## Volume per atom and density in crystals of two elements

Listed here are 12 crystals of two elements with their volume per atom and density, as calculated with PBE in GPAW.

\begin{tabular}{lrrr}
\hline
crystal & structure & volume per atom (Å³) & density (g/cm³) \\
\hline
HfW2 & cubic Laves & 18.42 & 16.4 \\
TaGe & P6\_3/mmc & 22.30 & 9.4 \\
CoRh & P3m1 & 12.77 & 10.5 \\
CuSe & NiAs type & 17.30 & 6.8 \\
KNa & CsCl type & 53.45 & 1.0 \\
PtRh & P4/mmm & 14.90 & 16.6 \\
ZrGe & Pnma & 18.94 & 7.2 \\
InSi & wurtzite & 27.34 & 4.3 \\
HfC & P6\_3mc & 16.02 & 10.0 \\
Si3Sn5 & P-43m & 29.86 & 4.7 \\
Li2Pt & P6\_3/mmc & 13.97 & 8.3 \\
CuRu2 & P4/mmm & 15.56 & 9.5 \\
\hline
\end{tabular}

On the whole, the volume per atom is smaller where the density is higher. The tendency does not hold for HfW2 and Li2Pt: with 16.4 g/cm³ the density of HfW2 is higher than the 8.3 g/cm³ of Li2Pt, while the volume per atom of HfW2, 18.42 Å³, is larger than that of Li2Pt, 13.97 Å³. Density is mean atomic mass over volume per atom. For HfW2 the mean mass is 182 u, for Li2Pt it is 70 u, and this difference more than makes up for the larger volume per atom of HfW2. No crystal here exceeds the volume per atom of KNa, which is 53.45 Å³, and none falls below that of CoRh, which is 12.77 Å³. Densities from PBE are usually slightly too low, since its volumes are usually slightly larger than measured.